This table contains defect formation energy, outward shift of the neighbours, maximum shift of a host atom and gap between filled and empty levels of 8 point defects in crystals that contain phosphorus, computed at the PBEsol level with VASP 6.6.1.

```
crystal      crystal structure                                                                                       defect  defect formation energy (eV)  mean outward shift of neighbours (Å)  max. shift of a host atom (Å)  gap between filled and empty levels (eV)
GaAlP2                     R3m  Al-on-Ga antisite (site 1 of 2), −2.4% biaxial strain in the (0001) plane, cell of 32 atoms                         −0.32                                  0.01                            0.0                                     1.147
In3AsP2                   Pmm2                                                          In-on-As antisite, cell of 24 atoms                          2.14                                  0.11                            0.1                                     0.000
Al2In3AsP4                  Cm                                                    P vacancy (site 2 of 4), cell of 29 atoms                          2.73                                 −0.29                            0.6                                     0.000
Al3In4As2P5                R3m                                   P-on-As antisite (next to 1 Al and 3 In), cell of 42 atoms                         −0.21                                 −0.06                            0.1                                     1.009
Al3Ga2As2P3                 Cm                                   As-on-Ga antisite (next to 2 As and 2 P), cell of 30 atoms                          2.15                                  0.14                            0.2                                     0.364
AlGa2In3P6                P3m1                                            Al-on-In antisite (site 3 of 3), cell of 36 atoms                         −0.85                                 −0.13                            0.2                                     0.756
GaInAsP                   P3m1                                                                 In vacancy, cell of 35 atoms                          2.31                                 −0.45                            0.6                                     0.000
AlInSbP                    R3m                                                                  P vacancy, cell of 27 atoms                          2.65                                 −0.32                            0.7                                     0.000
```

In general, the defect formation energy is lower where the gap between filled and empty levels is larger. One exception is given by the Al-on-Ga antisite in GaAlP2 and the Al-on-In antisite in AlGa2In3P6, with values of gap between filled and empty levels of 1.147 eV and 0.756 eV and values of defect formation energy of −0.32 eV and −0.85 eV. Here the crystal with the larger gap between filled and empty levels, the Al-on-Ga antisite in GaAlP2, has the higher defect formation energy.

All defects are taken as neutral. Their energies refer to atoms exchanged with the pure elements.